Values of Young's modulus and bulk modulus were computed with PET-MAD-S 1.6+D3(BJ) in UPET for 8 crystals that contain selenium. They are listed below.

```
crystal      structure  Young's modulus (GPa)  bulk modulus (GPa)
Ca2SeS          P4/mmm                   95.6                55.9
Al2AsPSe4S4         P2                   25.5                18.6
Ga12Te9SeS2       P31m                   43.8                27.8
ScSb3Te4Se2         Pm                   43.2                26.9
BiSbSe3             Cm                   51.2                35.8
Be3CdSeS3         P3m1                  106.4                79.3
Cd6Te4SeS         C222                   35.8                44.0
WMo3Se2S6         Pmm2                   97.0                55.3
```

The highest bulk modulus in the table is that of Be3CdSeS3, 79.3 GPa, and the lowest is that of Al2AsPSe4S4, 18.6 GPa. For most crystals in the table, a higher bulk modulus corresponds to a higher Young's modulus. Cd6Te4SeS has a higher bulk modulus than Ga12Te9SeS2 (44.0 GPa against 27.8 GPa), but its Young's modulus is lower (35.8 GPa against 43.8 GPa).